## A comparison of electron affinity, ionisation energy and minimum direct gap in films that contain phosphorus

In the following table, 13 films that contain phosphorus are compared by their electron affinity, ionisation energy and minimum direct gap. These values come from calculations with HSE06@PBE in GPAW. The crystal structures used here had been relaxed beforehand with a different method, r2SCAN.

```
crystal           crystal structure    film  electron affinity (eV)  ionisation energy (eV)  minimum direct gap (eV)
Ga5As2P3(100)                    C2   4.4 Å                   4.545                     5.0                    0.633
Ga6Sb2AsP3(100)                  C2   6.1 Å                   4.469                     5.5                    1.043
Al2GaAsP2(11-20)               P3m1   5.9 Å                   4.793                     5.9                    1.264
GaIn2AsP2(010)                 Imm2   6.1 Å                   4.188                     5.3                    1.407
AlGa4P5(100)                   Imm2   5.8 Å                   4.798                     5.9                    1.412
CdP2(010)                    Pna2_1   8.2 Å                   3.959                     5.3                    1.450
Al2InP3(100)                   Imm2   5.9 Å                   4.667                     5.9                    1.488
ZnSnAsP(010)                     Cc   8.1 Å                   4.191                     5.4                    1.589
BaCd2P2(11-20)                P-3m1   4.5 Å                   2.682                     4.3                    1.657
InP(11-20)                 wurtzite   6.3 Å                   3.975                     5.9                    2.115
Al5AsP4(100)                   Imm2   7.8 Å                   3.993                     6.1                    2.203
GaInP2(11-20)                  P3m1   8.0 Å                   3.462                     5.8                    2.439
Al2PN(010)                       Cm  15.6 Å                   2.819                     6.0                    3.433
```

Crystals with a larger electron affinity mostly have a smaller minimum direct gap, although this is a tendency and not a strict rule. An exception is AlGa4P5(100): its electron affinity is larger than that of Ga5As2P3(100) (4.798 eV against 4.545 eV), yet its minimum direct gap is larger (1.412 eV against 0.633 eV). A further exception is Al2InP3(100). Its electron affinity is larger than that of GaIn2AsP2(010) (4.667 eV compared with 4.188 eV), yet its minimum direct gap (1.488 eV) is larger than that of GaIn2AsP2(010) (1.407 eV). For the crystals that contain arsenic, 6 in total, the mean minimum direct gap is 1.357 eV. For the rest it is 1.999 eV. Looking at the minimum direct gap, the two ends of the range are Al2PN(010) with 3.433 eV and Ga5As2P3(100) with 0.633 eV.